Listed here are 7 point defects in crystals that contain iridium with their defect formation energy and maximum shift of a host atom. I obtained every value from PBE calculations run in VASP 6.6.1.

```
crystal	crystal structure	defect	defect formation energy (eV)	max. shift of a host atom (Å)
CuPdIr2B2	Cc	Ir-on-B antisite (next to 1 Cu, 4 Ir and 2 Pd), cell of 24 atoms	5.16	0.7
Ir	hcp	O interstitial, cell of 37 atoms	2.98	0.4
Sc4Ir7Si6	Im-3m	Sc-on-Si antisite, cell of 34 atoms	1.23	0.4
CoIrSi2	P2_1	Si vacancy (next to 3 Co, 4 Ir and 6 Si), cell of 31 atoms	1.57	0.2
Ti3IrSi4	Pm	Si vacancy (site 4 of 4), cell of 31 atoms	1.55	0.2
Co3IrSi3Ge	R3	Ir vacancy, cell of 31 atoms	1.52	0.2
Ti3Ir	Pm-3n	Ti-on-Ir antisite, cell of 32 atoms	0.68	0.1
```

The defect formation energy is highest for the Ir-on-B antisite in CuPdIr2B2 and lowest for the Ti-on-Ir antisite in Ti3Ir. I see a general tendency for maximum shift of a host atom and defect formation energy to increase together.

The tendency does not hold for the Sc-on-Si antisite in Sc4Ir7Si6 and the Si vacancy in CoIrSi2. Although the Sc-on-Si antisite in Sc4Ir7Si6 has the larger maximum shift of a host atom, 0.4 Å compared with 0.2 Å, its defect formation energy of 1.23 eV is lower than the 1.57 eV of the Si vacancy in CoIrSi2. Averaged over the 4 crystals that contain silicon, the defect formation energy is 1.47 eV. For the rest it is 2.94 eV.

All defects here are neutral. Their energies refer to atoms exchanged with the pure elements.